Listed below are 6 crystals of space group P-3m1. For each, the maximum atomic spin moment, band gap and lattice parameter a were obtained by calculation with PBE+U in SIESTA 5.4.2.

```
crystal,max. spin moment of an atom (μB),band gap (eV),a (Å)
Na2LiFeF6,4.27,3.40,5.4768
CsVMo2O8,1.76,0.00,5.7513
K2LiFeF6,4.26,3.51,5.8162
LiTl2FeF6,4.26,3.25,6.0165
Rb2LiFeF6,4.26,3.57,6.0361
Cs2LiFeF6,4.27,3.62,6.3128
```

The lattice parameter a ranges from 5.4768 Å for Na2LiFeF6 to 6.3128 Å for Cs2LiFeF6. A larger band gap goes, as a rule, with a larger lattice parameter a.

The tendency does not hold for Na2LiFeF6 and CsVMo2O8. With a band gap of 3.40 eV, Na2LiFeF6 exceeds CsVMo2O8 (0.00 eV), but the lattice parameter a of Na2LiFeF6, 5.4768 Å, is smaller than that of CsVMo2O8, 5.7513 Å. Descending the group in the series Na2LiFeF6 5.4768 Å, K2LiFeF6 5.8162 Å, Rb2LiFeF6 6.0361 Å, Cs2LiFeF6 6.3128 Å, the lattice parameter a grows from each member to the next.